Calculated bulk modulus and maximum zone-centre phonon frequency without LO shift for crystals of four elements

Each of the 12 crystals of four elements in this table has its bulk modulus and maximum zone-centre phonon frequency without LO shift given, calculated with MACE-MPA-0 in MACE 0.3.16.

```
crystal     structure  bulk modulus (GPa)  max. phonon at Γ, no LO shift (cm⁻¹)
CaHfB4C4         P4/m              211.74                                1347.3
Ba2HfTaO6      P4/mmm              155.77                                 575.3
Zr2Hf3TiN6       C2/m              269.87                                 515.3
NiAuSnBi         P3m1               82.79                                 176.5
NbCrSiC        P4/mmm              124.97                                 462.9
HfGeSn2O8        Cmm2              186.64                                 750.2
Sc2SnPbO6         R-3              128.07                                 636.6
Ge2SnPb3C2       Pmm2               59.41                                 401.2
SrLiIn3P4       P-43m               53.45                                 320.6
MgZn4Cd3O8         Pm              107.17                                 529.5
Mg2Zn3Se4S        R3m               53.56                                 331.7
TaNbAl2O8        Pnc2              216.77                                 798.2
```

Crystals with a higher bulk modulus mostly have a higher maximum zone-centre phonon frequency without LO shift too. HfGeSn2O8 and Zr2Hf3TiN6 are one counterexample. The bulk modulus of Zr2Hf3TiN6 (269.87 GPa) is higher than that of HfGeSn2O8 (186.64 GPa), but the maximum zone-centre phonon frequency without LO shift of Zr2Hf3TiN6 (515.3 cm⁻¹) is lower than that of HfGeSn2O8 (750.2 cm⁻¹). If we group by whether the crystals contain hafnium, the 4 that do average 206.00 GPa in bulk modulus, and the others 103.27 GPa. The bulk modulus ranges from 53.45 GPa for SrLiIn3P4 up to 269.87 GPa for Zr2Hf3TiN6.

A calculation of this kind does not settle whether each crystal can be made. Several may exist only on paper.